Below you'll find minimum direct gaps for 9 crystals of four elements. These are calculated values. I used Quantum ESPRESSO 7.5 with AM05. The structures were relaxed first, with HSE06. These calculations used them as they were. The mean atomic mass only depends on the formula. It isn't one of the calculated values.

```
crystal             minimum direct gap (eV)  mean atomic mass (u)
MgVSbO6 (Cm)                            2.0                 32.56
MgNbVO6 (Cm)                            2.7                 29.35
MgTaVO6 (Cm)                            2.6                 39.13
Ca2HfTiO6 (P4/mmm)                      2.1                 40.25
AlCdAgTe3 (Cm)                          0.4                105.01
AlGa4P4N (R3m)                          0.2                 44.38
Au2SiPbS4 (I222)                        1.6                 94.68
SrAu2SiS4 (I222)                        2.0                 79.74
MgVPO6 (Cm)                             2.3                 22.47
```

There is a rough inverse trend. A higher mean atomic mass mostly comes with a smaller minimum direct gap. Compare Au2SiPbS4 with AlGa4P4N. Au2SiPbS4 has a higher mean atomic mass (94.68 u against 44.38 u). Its minimum direct gap, though, is larger: 1.6 eV against 0.2 eV. The minimum direct gap ranges from 0.2 eV for AlGa4P4N to 2.7 eV for MgNbVO6. Calculations like these cannot show that every crystal here can be made. Some of them are only known on paper.